**Table of ionisation energy, electron affinity and band gap for films with (110) faces**

This table collects calculated ionisation energy, electron affinity and band gap for 7 films with (110) faces. The method throughout is PBEsol, and the program is GPAW with local orbitals. All structures were first relaxed with r2SCAN. Only then were the listed properties calculated, with a different method.

```
crystal        crystal structure             film  ionisation energy (eV)  electron affinity (eV)  band gap (eV)
Ta2O5(110)                  C2/c            9.1 Å                    6.71                   3.821          2.889
SiO2(110)                 C222_1           13.1 Å                    6.50                   4.334          2.169
CdGeP2(110)                I-42d            8.1 Å                    5.35                   4.416          0.937
Ba2YNbO6(110)              Fm-3m            9.0 Å                    5.35                   3.137          2.214
MgGeP2(110)                I-42d            6.1 Å                    5.27                   4.734          0.534
BAs(110)             zinc blende            8.4 Å                    5.12                   4.659          0.461
SiGe(110)            zinc blende  3.9 Å, H-capped                    4.88                   2.678          2.200
```

As a rule, crystals with a larger band gap have a smaller electron affinity, though the tendency is not strict. Compare Ta2O5(110) with SiGe(110): the band gap of Ta2O5(110) is larger (2.889 eV against 2.200 eV), while its electron affinity is larger (3.821 eV against 2.678 eV). This runs against the tendency. Although the band gap of SiO2(110) (2.169 eV) is close to that of SiGe(110) (2.200 eV), their electron affinities are well apart, at 4.334 eV and 2.678 eV.